## Net spin moment per atom, density and volume per atom calculated for crystals of three elements

For 10 crystals of three elements, the net spin moment per atom, density and volume per atom were calculated with RPBE using SIESTA, and the results are collected in the table. The mean atomic mass was taken from the chemical formula and was not calculated. With RPBE, volumes tend to come out slightly too large, which leaves the densities slightly too low.

```
crystal          structure  net moment per atom (μB)  density (g/cm³)  mean atomic mass (u)  volume per atom (Å³)
KNiF3     cubic perovskite                     0.000            3.658                    31                14.052
NiAs2O6              P-31m                     0.222            5.288                    34                10.625
TiAl2Ag            Heusler                     0.237            5.149                    52                16.907
ZrNiF6               Fm-3m                     0.250            3.206                    33                17.088
CaRuO3    cubic perovskite                     0.400            5.060                    38                12.414
ZrMnF6               Fm-3m                     0.625            2.921                    33                18.488
Fe2Pd9Pt            P4/mmm                     0.778           11.469                   105                15.257
MnFePt6             P4/mmm                     1.109           17.302                   160                15.372
FeCo2Ni             P4/mmm                     1.714            8.340                    58                11.568
Fe2CoPd             P4/mmm                     1.985            8.761                    69                13.127
```

Fe2CoPd gave the largest net spin moment per atom of all the crystals listed (1.985 μB), and KNiF3 gave the smallest net spin moment per atom (0.000 μB). Across the table, the mean atomic mass was generally higher for crystals whose net spin moment per atom was larger.

The tendency did not hold for ZrMnF6 and TiAl2Ag. Although the net spin moment per atom of ZrMnF6 was larger (0.625 μB, compared with 0.237 μB), its mean atomic mass came out lower (33 u, compared with 52 u). A mean net spin moment per atom of 1.397 μB was found for the 4 crystals that contain iron, and one of 0.289 μB for all others.